Mean nearest-neighbour distance and energy above the bulk: results for sheets that contain oxygen

Below are 11 sheets that contain oxygen with their mean nearest-neighbour distance and energy above the bulk. We computed them with r2SCAN+rVV10, using VASP.

\begin{tabular}{lrrr}
\hline
crystal & form & mean nearest-neighbour distance (Å) & energy above the bulk (J/m²) \\
\hline
Bi2BrClO2 & 2 layers & 2.585 & 0.37 \\
Tl2O & 2 layers & 2.528 & 0.37 \\
MgPbO2 & 2 layers & 2.124 & 0.27 \\
ZnPbO2 & 3 layers & 2.086 & 0.47 \\
GeO & 5 layers & 2.055 & 0.66 \\
Hg2MoO4 & single layer & 1.904 & 0.66 \\
CdMoTeO6 & 2 layers & 1.861 & 0.56 \\
WMo3O12 & 2 layers & 1.796 & 0.41 \\
MoO3 & 2 layers & 1.759 & 0.42 \\
B2O3 & 4 layers & 1.367 & 0.35 \\
PdN2O6 & single layer & 1.336 & 0.38 \\
\hline
\end{tabular}

ZnPbO2 and GeO match closely in mean nearest-neighbour distance, at 2.086 Å and 2.055 Å. In energy above the bulk they differ clearly, at 0.47 J/m² and 0.66 J/m². There is no clear trend between mean nearest-neighbour distance and energy above the bulk among these crystals.